## Calculated maximum zone-centre phonon frequency without LO shift, static permittivity, lattice parameter a and refractive index of crystals with the fluorite structure

The table holds calculated maximum zone-centre phonon frequency without LO shift, static permittivity, lattice parameter a and refractive index for 9 crystals with the fluorite structure. The method was r2SCAN, and the program was the unnamed code.

```
crystal  max. phonon at Γ, no LO shift (cm⁻¹)  static relative permittivity  a (Å)  long-wavelength refractive index
ZrO2                                    573.9                            40   5.09                               2.3
HfO2                                    593.0                            35   5.06                               2.2
ThO2                                    450.6                            21   5.60                               2.1
HgF2                                    245.1                            11   5.55                               1.8
PbF2                                    249.7                            31   5.92                               1.8
CdF2                                    312.1                             8   5.39                               1.6
BaF2                                    242.6                             8   6.19                               1.5
CaF2                                    330.1                             7   5.44                               1.5
MgF2                                    408.3                            10   4.92                               1.4
```

- Of all the crystals, HfO2 has the highest maximum zone-centre phonon frequency without LO shift. It is 593.0 cm⁻¹. At the other end stands BaF2, with 242.6 cm⁻¹.
- Crystals with a higher maximum zone-centre phonon frequency without LO shift mostly have a smaller lattice parameter a.
- ThO2 has a higher maximum zone-centre phonon frequency without LO shift than CdF2 (450.6 cm⁻¹ against 312.1 cm⁻¹). Yet its lattice parameter a is larger: 5.60 Å against 5.39 Å.
- Compare ZrO2 and MgF2 as well. The maximum zone-centre phonon frequency without LO shift is 573.9 cm⁻¹ for ZrO2 and 408.3 cm⁻¹ for MgF2. The higher maximum zone-centre phonon frequency without LO shift thus belongs to ZrO2. Even so, the lattice parameter a of ZrO2 (5.09 Å) is larger than that of MgF2 (4.92 Å).
- Now group the crystals. Those that contain oxygen number 3. Their maximum zone-centre phonon frequency without LO shift averages 539.2 cm⁻¹, against 298.0 cm⁻¹ for the others.